### Density of states near the Fermi level, substitution energy and distance to the site's neighbours of point defects in crystals that contain antimony

This table reports calculated density of states near the Fermi level, substitution energy and distance to the site's neighbours for 8 point defects in crystals that contain antimony. The calculations were made with r2SCAN in VASP.

```
crystal     crystal structure                      defect  DOS within 0.4 eV of the Fermi level (states/eV per atom)  substitution energy (eV)  mean distance to neighbours (Å)
PtSb2                    Pa-3  Cu-doped, cell of 24 atoms                                                      0.230                     2.192                           2.6804
NaZnSb                 P4/nmm  Ga-doped, cell of 24 atoms                                                      0.080                     0.347                           2.7749
GaIn2Sb3                 P3m1  Cd-doped, cell of 24 atoms                                                      0.183                     0.564                           2.7790
CsRbSb2O6               Fm-3m  Ba-doped, cell of 40 atoms                                                      0.031                    -5.057                           2.8404
Ga2InSb2As               P3m1  Te-doped, cell of 24 atoms                                                      0.114                    -0.135                           2.8458
In2SbAs                   R3m  Te-doped, cell of 28 atoms                                                      0.136                    -0.030                           2.9242
Hf2GaSb3                P-4m2  Pb-doped, cell of 24 atoms                                                      0.348                     1.239                           2.9844
SrAg4Sb2                 R-3m  Bi-doped, cell of 28 atoms                                                      0.131                     0.439                           3.1435
```

Where one crystal has a higher density of states near the Fermi level than another, its substitution energy is in most cases higher too. Te-doped Ga2InSb2As does not fit this tendency: its density of states near the Fermi level is higher than that of Ga-doped NaZnSb (0.114 states/eV per atom against 0.080 states/eV per atom), yet its substitution energy is lower (-0.135 eV against 0.347 eV). Cu-doped PtSb2 has the highest substitution energy in the table, at 2.192 eV, while Ba-doped CsRbSb2O6 has the lowest, at -5.057 eV. All defects considered here are neutral. Their energies are given for atoms exchanged with the pure elements.